The table contains 9 films with (100) faces. For each crystal it shows the net spin moment per atom and density of states near the Fermi level, calculated with LDA in SIESTA. The structures used here are not relaxed with the same method. They were relaxed earlier with PBE.

| crystal | crystal structure | film | net moment per atom (μB) | DOS within 0.2 eV of the Fermi level (states/eV per atom) |
|---|---|---|---|---|
| Fe2Co5(100) | C2/m | 3.9 Å | 2.05 | 1.59 |
| Ru3W3S2O10(100) | – | 10 Å, S at the surface | 0.11 | 0.45 |
| TiVO4(100) | I-4m2 | 3.8 Å | 0.11 | 0.61 |
| Fe2As(100) | P4/nmm | 3.7 Å | 1.57 | 0.91 |
| MnCoAs2(100) | Pmn2_1 | 6.9 Å | 0.71 | 0.72 |
| MoO2(100) | P4_2/mnm | 4.7 Å | 0.24 | 0.88 |
| CoRuSi2(100) | P2_1 | 4.6 Å | 0.00 | 1.00 |
| Fe2CoNi(100) | Imm2 | 3.7 Å | 2.10 | 1.23 |
| Fe3Ni2Pt(100) | Cmmm | 7.3 Å | 1.68 | 1.12 |

- Of all crystals in the table, Fe2Co5(100) has the highest density of states near the Fermi level and Ru3W3S2O10(100) the lowest.
- The table shows a tendency for the net spin moment per atom to increase with the density of states near the Fermi level. Some crystals do not fit this tendency.
- Compare CoRuSi2(100) and MnCoAs2(100). CoRuSi2(100) has the higher density of states near the Fermi level, 1.00 states/eV per atom against 0.72 states/eV per atom. Its net spin moment per atom, however, is smaller: 0.00 μB against 0.71 μB.
- The mean density of states near the Fermi level is 1.21 states/eV per atom for the 4 crystals that contain iron and 0.73 states/eV per atom for the crystals that do not.